The table gives calculated ionisation energy and band gap for 7 films with (11-20) faces. The calculations were done in SIESTA 5.4.2 at the BLYP level. The geometries were relaxed first, using r2SCAN, and then kept fixed for these calculations.

\begin{tabular}{lrrrr}
\hline
crystal & crystal structure & film & ionisation energy (eV) & band gap (eV) \\
\hline
NaCrS2(11-20) & R-3m & 7.1 Å & 3.758 & 0.2 \\
SnPb4Te3S2(11-20) & R-3m & 8.8 Å & 4.248 & 1.1 \\
AlGa2In2Sb5(11-20) & R3m & 4.5 Å & 4.461 & 1.2 \\
Si6GeC(11-20) & R3m & 3.7 Å & 4.477 & 0.6 \\
NaYS2(11-20) & R-3m & 8.0 Å & 4.532 & 2.4 \\
GaAlAs2(11-20) & R3m & 8.0 Å & 4.861 & 1.3 \\
NaNbO3(11-20) & R3c & 11.0 Å & 6.158 & 2.6 \\
\hline
\end{tabular}

NaNbO3(11-20) comes out with the highest ionisation energy in the table, 6.158 eV, while NaCrS2(11-20) has the lowest, 3.758 eV. When we compare the band gap with the ionisation energy, we see that a larger band gap usually comes with a higher ionisation energy. SnPb4Te3S2(11-20) and Si6GeC(11-20) depart from this pattern. The band gap is larger for SnPb4Te3S2(11-20) (1.1 eV) than for Si6GeC(11-20) (0.6 eV), yet the ionisation energy of SnPb4Te3S2(11-20), at 4.248 eV, is lower than the 4.477 eV found for Si6GeC(11-20). We split the table into the 3 crystals that contain sulfur and the others. The mean ionisation energy is 4.179 eV for the first group and 4.989 eV for the second.